### Crystals that contain lead: elastic constant C44 and density

For 10 crystals that contain lead, we calculated the elastic constant C44 and density with LDA in CP2K, and the results are collected in the table below.

| crystal | structure | C44 (GPa) | density (g/cm³) |
|---|---|---|---|
| MgPbO2 | P4mm | 0.2 | 6.54 |
| GePb2 | fluorite | 2.7 | 9.51 |
| Pb2SeS | P3m1 | 13.6 | 6.89 |
| CuPbO2 | P4mm | 16.2 | 8.80 |
| ZnPbAsP | P3m1 | 18.2 | 6.62 |
| La3Pb | Cu3Au type | 31.1 | 8.40 |
| La2SnPbO6 | R-3 | 32.5 | 7.61 |
| SnPb2Te2S | P-3m1 | 52.8 | 7.86 |
| Pb6SeS5 | P-3m1 | 56.2 | 8.24 |
| Si2PbC3 | I-4m2 | 172.9 | 6.87 |

Si2PbC3 shows the highest elastic constant C44 in the set, 172.9 GPa, and MgPbO2 the lowest, 0.2 GPa. For these crystals, knowing the density gives little indication of the elastic constant C44. Although their densities are almost equal, 6.89 g/cm³ for Pb2SeS and 6.87 g/cm³ for Si2PbC3, the elastic constants C44 differ markedly: 13.6 GPa against 172.9 GPa.